Values of Young's modulus, density and bulk modulus across crystals that contain zirconium

What follows are 10 crystals that contain zirconium with their Young's modulus, density and bulk modulus. Every value comes from our own PET-OMAD-S calculations in UPET 0.3.1.

```
crystal      structure  Young's modulus (GPa)  density (g/cm³)  bulk modulus (GPa)
Zr2Al3Tl3        P-4m2                     84            9.011                83.4
ZrCdAg2        Heusler                     94            9.453               109.1
MgScZr6Si8          C2                    192            5.039               121.5
ZrHfTi2Si4        Pmmm                    115            6.309               125.2
ZrSn3C4          P-43m                    148            6.375               131.1
LuZrRu2        Heusler                    178           11.300               159.8
ZrTa3Si2Ge2       Fmmm                    153           10.536               164.2
ZrHf2N4            R3m                    307            9.159               212.5
ZrVCN              R3m                    388            6.744               253.2
Zr2Ti2NbN5        Immm                    342            6.918               258.1
```

We see no clear connection between the bulk modulus and the density in these crystals.